The table lists 15 antimony vacancies. For each, the outward shift of the neighbours, defect formation energy and maximum shift of a host atom come from PBEsol calculations run in the unnamed code.

| crystal | crystal structure | defect | mean outward shift of neighbours (Å) | defect formation energy (eV) | max. shift of a host atom (Å) |
|---|---|---|---|---|---|
| Ga3SbAs2 | P3m1 | Sb vacancy (site 1 of 2), cell of 47 atoms | -0.434 | 2.25 | 0.7 |
| Al2Ga5Sb7 | Imm2 | Sb vacancy (site 4 of 4), cell of 27 atoms | -0.417 | 2.64 | 1.2 |
| Ga2SbAs | R3m | Sb vacancy, cell of 27 atoms | -0.361 | 2.21 | 0.7 |
| Ga4Sb2AsP | Cm | Sb vacancy (site 2 of 2), cell of 31 atoms | -0.352 | 1.95 | 0.9 |
| GaSb | zinc blende | Sb vacancy, cell of 31 atoms | -0.352 | 3.00 | 0.4 |
| AlGa3Sb4 | Cm | Sb vacancy (site 1 of 6), cell of 31 atoms | -0.328 | 2.70 | 1.0 |
| Al3Ga4InSb6As2 | Pm | Sb vacancy (site 6 of 6), cell of 31 atoms | -0.260 | 2.74 | 0.8 |
| CuAuSb | Pmm2 | Sb vacancy (next to 6 Au and 3 Cu), cell of 23 atoms | -0.145 | 0.99 | 0.6 |
| CaHfAg2Sb4 | P4mm | Sb vacancy (next to 2 Ca, 2 Hf and 6 Sb), cell of 31 atoms | -0.057 | 0.54 | 0.2 |
| Na2SrCdSb2 | Pmc2_1 | Sb vacancy (next to 2 Cd, 6 Na and 1 Sr), cell of 23 atoms | -0.025 | 1.93 | 0.4 |
| ZnGeSb2 | I-42d | Sb vacancy, cell of 31 atoms | -0.021 | 1.60 | 0.5 |
| In7Sb2As5 | Immm | Sb vacancy, cell of 27 atoms | 0.022 | 0.30 | 0.2 |
| SrCuSb | P6_3/mmc | Sb vacancy, cell of 23 atoms | 0.049 | 3.58 | 0.1 |
| NiSbSe | P2_13 | Sb vacancy, cell of 23 atoms | 0.062 | 1.83 | 0.1 |
| SrPtSb | P-6m2 | Sb vacancy, +0.75% biaxial strain in the (0001) plane, cell of 23 atoms | 0.189 | 3.04 | 0.2 |

The defect formation energy does not follow the maximum shift of a host atom in any clear way in this set. The mean defect formation energy is 2.85 eV for the 3 crystals that contain strontium and 1.90 eV for the remainder. Of the crystals in the table, the Sb vacancy in SrCuSb has the highest defect formation energy, 3.58 eV, and the Sb vacancy in In7Sb2As5 the lowest defect formation energy, 0.30 eV.

These are neutral defects. The reference for the exchanged atoms is the pure elements.